**Results for crystals that contain oxygen: band gap and volume per atom**

This table gives calculated values, not measured ones: the band gap and volume per atom of 8 crystals that contain oxygen, obtained with r2SCAN in the unnamed plane-wave code.

\begin{tabular}{lrrr}
\hline
crystal & structure & band gap (eV) & volume per atom (Å³) \\
\hline
SrZr2PbO6 & P4/mmm & 3.6 & 14.33 \\
ZrW3O8 & P2/m & 0.0 & 11.51 \\
InWO3 & cubic perovskite & 0.0 & 12.55 \\
HfTiO4 & Cm & 3.5 & 13.28 \\
SnSiO4 & C2/m & 3.4 & 18.77 \\
LaOF & P4/nmm & 4.7 & 15.92 \\
CaLaTa2O6 & Fm-3m & 0.0 & 13.00 \\
TaNbVWO8 & Imm2 & 0.0 & 11.04 \\
\hline
\end{tabular}

Ranking the crystals by volume per atom and by band gap gives broadly similar orders, with a larger volume per atom usually meaning a larger band gap. The tendency does not hold between SnSiO4 and SrZr2PbO6: the volume per atom is 18.77 Å³ for SnSiO4 and 14.33 Å³ for SrZr2PbO6, but the band gap is 3.4 eV for SnSiO4 and 3.6 eV for SrZr2PbO6, so SnSiO4 has the smaller band gap. Among the 3 crystals that contain tungsten, the mean band gap is 0.0 eV, against 3.0 eV for all other entries.